# Calculated maximum lasting d-shell moment, quasiparticle mass enhancement and maximum instantaneous d-shell moment of crystals with the cubic perovskite structure

What follows is a table of maximum lasting d-shell moment, quasiparticle mass enhancement and maximum instantaneous d-shell moment for 9 crystals with the cubic perovskite structure, computed with w2dynamics at the PBEsol+DMFT level. The crystal structures used here had already been relaxed with r2SCAN before these calculations were run. The DMFT results are for the paramagnetic state at 600 K.

| crystal | max. lasting moment of a d shell (μB) | mass enhancement | max. instantaneous moment of a d shell (μB) |
|---|---|---|---|
| LaCuO3 | 0.1 | 1.297 | 0.94 |
| YCuO3 | 0.1 | 1.291 | 0.95 |
| LuCuO3 | 0.1 | 1.296 | 0.95 |
| NiBiO3 | 0.5 | 2.575 | 1.32 |
| NbPbO3 | 0.2 | 1.199 | 1.49 |
| SrVO3 | 0.4 | 1.640 | 1.58 |
| BaVO3 | 0.5 | 1.683 | 1.60 |
| BaRuO3 | 1.1 | 2.280 | 1.80 |
| BaMoO3 | 0.6 | 1.622 | 1.81 |

As a rule, though not without exceptions, the crystals whose maximum instantaneous d-shell moment is larger are also those whose maximum lasting d-shell moment is larger. Set against NiBiO3, SrVO3 breaks the pattern: with 1.58 μB its maximum instantaneous d-shell moment is larger than the 1.32 μB of NiBiO3, but with 0.4 μB its maximum lasting d-shell moment is smaller than the 0.5 μB of NiBiO3. Splitting the table into the 3 crystals that contain barium and all others gives mean maximum lasting d-shell moments of 0.7 μB and 0.2 μB, respectively. The maximum instantaneous d-shell moment hardly separates BaRuO3 (1.80 μB) from BaMoO3 (1.81 μB), while the maximum lasting d-shell moment does: 1.1 μB against 0.6 μB.